This table brings together 8 crystals that contain yttrium and reports their band gaps, which we compute with SCAN in VASP. We take the geometries from an earlier relaxation with r2SCAN. The calculations play no part in the mean atomic mass, which the formula already gives.

```
crystal	band gap (eV)	mean atomic mass (u)
LaYPt4Si4 (Cmmm)	0.00	112
Y3ZnAg2 (P-3m1)	0.00	91
YAgGe (P-62m)	0.00	90
LaYTi2O6 (P4/mmm)	0.00	42
Y3Sc4N7 (R3m)	0.36	39
YSc2N3 (P-3m1)	0.37	37
YAlN2 (P4/nmm)	0.77	36
YSc2TiO6 (R32)	0.86	32
```

A mean band gap of 0.53 eV characterizes the 3 crystals that contain scandium, while the remaining crystals average 0.15 eV. The band gap and the mean atomic mass mostly move in opposite directions in this table.